Maximum shift of a host atom, defect formation energy and outward shift of the neighbours of point defects in crystals that contain indium

The table we put together listed the maximum shift of a host atom, defect formation energy and outward shift of the neighbours of 8 point defects in crystals that contain indium, all calculated with PET-OMat-S in UPET 0.3.1.

| crystal | crystal structure | defect | max. shift of a host atom (Å) | defect formation energy (eV) | mean outward shift of neighbours (Å) |
|---|---|---|---|---|---|
| AlIn2Sb3 | P3m1 | In vacancy (site 1 of 2), cell of 23 atoms | 0.41 | 2.17 | -0.4 |
| AlGaInP3 | P3m1 | In vacancy, cell of 23 atoms | 0.25 | 3.82 | -0.2 |
| InAu2SnSb2 | R3m | Sb vacancy (10-fold site), cell of 23 atoms | 0.24 | 0.13 | -0.1 |
| Ga5InAs6 | P3m1 | In-on-Ga antisite (site 3 of 5), cell of 36 atoms | 0.14 | 0.28 | 0.1 |
| Y2Sc2InN5 | C2/m | Sc-on-Y antisite, cell of 30 atoms | 0.08 | -0.25 | -0.1 |
| AlIn3AsP3 | Pm | P-on-As antisite, cell of 32 atoms | 0.07 | -0.06 | -0.1 |
| AlGaIn4As2P4 | C222 | As-on-P antisite, cell of 24 atoms | 0.06 | 0.10 | 0.1 |
| InAg3 | Cmmm | Ag-on-In antisite, +0.5% biaxial strain in the (110) plane, cell of 32 atoms | 0.04 | 0.05 | 0.0 |

- As a tendency rather than a strict rule, the crystals with the higher defect formation energies also had the larger maximum shifts of a host atom.
- The As-on-P antisite in AlGaIn4As2P4 and the Sc-on-Y antisite in Y2Sc2InN5 were among the cases that broke the trend. With 0.10 eV, the As-on-P antisite in AlGaIn4As2P4 had a defect formation energy that was higher than the -0.25 eV of the Sc-on-Y antisite in Y2Sc2InN5, and still its maximum shift of a host atom of 0.06 Å was smaller than the 0.08 Å of the Sc-on-Y antisite in Y2Sc2InN5.
- The In vacancy in AlIn2Sb3 stood out with the largest maximum shift of a host atom of the set, 0.41 Å, and the Ag-on-In antisite in InAg3 with the smallest maximum shift of a host atom, 0.04 Å.

Each defect was neutral, and its energy counted atoms as exchanged with the pure elements.